A comparison of crystals with the wurtzite structure by minimum direct gaps

I used VASP 6.6.1 with mBJ to calculate the minimum direct gaps for 9 crystals with the wurtzite structure. The table gives the values I obtained. The atomic positions and cell shapes come from a relaxation that I had done before with PBE. I did not calculate the mean atomic mass, since it can be worked out from the chemical formula alone.

\begin{tabular}{lrr}
\hline
crystal & mean atomic mass (u) & minimum direct gap (eV) \\
\hline
HgS & 116.3 & 0.7 \\
InN & 64.4 & 0.7 \\
CuCl & 49.5 & 1.7 \\
PbS & 119.6 & 2.1 \\
AlAs & 51.0 & 2.4 \\
CdS & 72.2 & 2.7 \\
GaN & 41.9 & 2.9 \\
AlP & 29.0 & 3.1 \\
ZnS & 48.7 & 3.7 \\
\hline
\end{tabular}

When I compared the mean atomic mass with the minimum direct gap, a higher mean atomic mass was most of the time linked to a smaller minimum direct gap. For CdS and CuCl, the relation is reversed. The mean atomic mass of CdS is higher (72.2 u against 49.5 u), but its minimum direct gap is larger (2.7 eV against 1.7 eV).

I also looked at the series ZnS 3.7 eV, CdS 2.7 eV, HgS 0.7 eV. Here a single element is replaced by the next one down its group, and each replacement lowers the minimum direct gap. A similar mean atomic mass does not mean a similar minimum direct gap here. CuCl and ZnS have mean atomic masses of 49.5 u and 48.7 u, but minimum direct gaps of 1.7 eV and 3.7 eV.